# Computed Poisson's ratio, transverse speed of sound and maximum zone-centre phonon frequency without LO shift for crystals that contain lithium

We report here the Poisson's ratio, transverse speed of sound and maximum zone-centre phonon frequency without LO shift of 13 crystals that contain lithium, as calculated at the PET-MAD-S 1.6+D3(BJ) level in UPET. These calculations cannot establish whether every crystal considered here can actually be synthesised. Some are known only as hypothetical structures.

| crystal | structure | Poisson's ratio | transverse speed of sound (km/s) | max. phonon at Γ, no LO shift (cm⁻¹) |
|---|---|---|---|---|
| LiBiTeO6 | Imma | 0.21 | 3.46 | 841.7 |
| LiWBiO6 | Imma | 0.21 | 3.49 | 970.4 |
| LiWAsO6 | Imma | 0.21 | 4.43 | 958.9 |
| LiMoBiO6 | Imma | 0.21 | 3.71 | 927.3 |
| Li2BiSbO6 | R3 | 0.22 | 3.60 | 736.4 |
| Li5Br2Cl3 | R-3m | 0.23 | 2.85 | 393.9 |
| Li2InBiS4 | C2/m | 0.23 | 2.56 | 292.6 |
| LiAsCl6 | R-3 | 0.25 | 2.20 | 323.6 |
| LiZrAlPd | F-43m | 0.28 | 3.16 | 401.0 |
| LiHfAlPd | F-43m | 0.28 | 2.73 | 412.6 |
| Li2LaBiS4 | C2/m | 0.29 | 2.21 | 276.0 |
| Li2GaInS4 | I-42m | 0.30 | 2.60 | 407.8 |
| LiAgH2 | Pmn2_1 | 0.35 | 1.73 | 1165.4 |

Broadly speaking, the Poisson's ratio and the transverse speed of sound move in opposite directions: where the former is higher, the latter is usually lower. LiZrAlPd and Li2InBiS4 depart from this pattern: with 0.28 against 0.23, LiZrAlPd has the higher Poisson's ratio, yet its transverse speed of sound of 3.16 km/s is higher than the 2.56 km/s found for Li2InBiS4. Crystals that contain oxygen, of which there are 5, show a mean transverse speed of sound of 3.74 km/s, against 2.50 km/s for the rest of the table. At 4.43 km/s, the transverse speed of sound of LiWAsO6 is the highest in the set. The lowest value, 1.73 km/s, belongs to LiAgH2.